# Bromine-doped crystals that contain sulfur and their calculated substitution energy and maximum gap near the Fermi level

Below, substitution energy and maximum gap near the Fermi level for 7 bromine-doped crystals that contain sulfur. All of it was calculated in VASP 6.6.1 at the PBE+D3(BJ) level.

```
crystal    crystal structure                      defect  substitution energy (eV)  max. gap near the Fermi level (eV)
W3MoS8                  Pmm2  Br-doped, cell of 24 atoms                       1.9                               0.583
W2TeS3                  P3m1  Br-doped, cell of 24 atoms                       1.8                               0.329
Ga4Se3S                 P3m1  Br-doped, cell of 32 atoms                       1.0                               0.716
SiSeS                   Pban  Br-doped, cell of 48 atoms                       0.7                               0.739
Hg3TeS2                   C2  Br-doped, cell of 24 atoms                       0.2                               0.359
Sn4SeS7                   Cm  Br-doped, cell of 24 atoms                       0.0                               0.847
HfSn2SeS5               P3m1  Br-doped, cell of 36 atoms                      −0.5                               0.773
```

As the substitution energy goes up, the maximum gap near the Fermi level mostly goes down. Br-doped Ga4Se3S breaks this: its substitution energy is higher than that of Br-doped Hg3TeS2, 1.0 eV against 0.2 eV, yet its maximum gap near the Fermi level is larger, 0.716 eV against 0.359 eV.

We treat the defects as neutral, with energies for atoms exchanged with the pure elements.